# Computed formation energy and volume per atom of crystals that contain arsenic

The table contains 9 crystals that contain arsenic together with their formation energy and volume per atom, which were calculated with PET-MAD-S 1.6 in UPET 0.3.1. The mean atomic mass followed from the formula and was therefore not one of the calculated results.

| crystal | structure | formation energy (eV/atom) | mean atomic mass (u) | volume per atom (Å³) |
|---|---|---|---|---|
| NaAsF4 | Cmmm | -2.35 | 29.0 | 14.069 |
| Al5InAs6 | Pm | -0.57 | 58.3 | 23.755 |
| Al2Ga2InAs5 | Imm2 | -0.49 | 68.3 | 23.923 |
| Mo2AsP3 | Cm | -0.45 | 60.0 | 15.392 |
| AlGa2BiAs2 | I-4m2 | -0.32 | 87.5 | 25.685 |
| GaIn3Sb2As2 | Cm | -0.30 | 100.9 | 30.062 |
| Ga2In2AsN3 | Pmm2 | -0.15 | 60.8 | 15.873 |
| Au4Pb2SbAsP2 | Cm | -0.03 | 146.1 | 24.498 |
| B2AsN | R3m | 0.08 | 27.6 | 9.782 |

The largest volume per atom in the table was found for GaIn3Sb2As2, at 30.062 Å³, while the smallest volume per atom was that of B2AsN, at 9.782 Å³. When the crystals were compared, those with a larger volume per atom mostly also had a higher mean atomic mass. The trend was broken by Al5InAs6 and Mo2AsP3: although the volume per atom of Al5InAs6 (23.755 Å³) was larger than that of Mo2AsP3 (15.392 Å³), its mean atomic mass (58.3 u) was lower than that of Mo2AsP3 (60.0 u). The 4 crystals that contain gallium had a mean volume per atom of 23.886 Å³, while the mean for the remaining crystals was 17.499 Å³.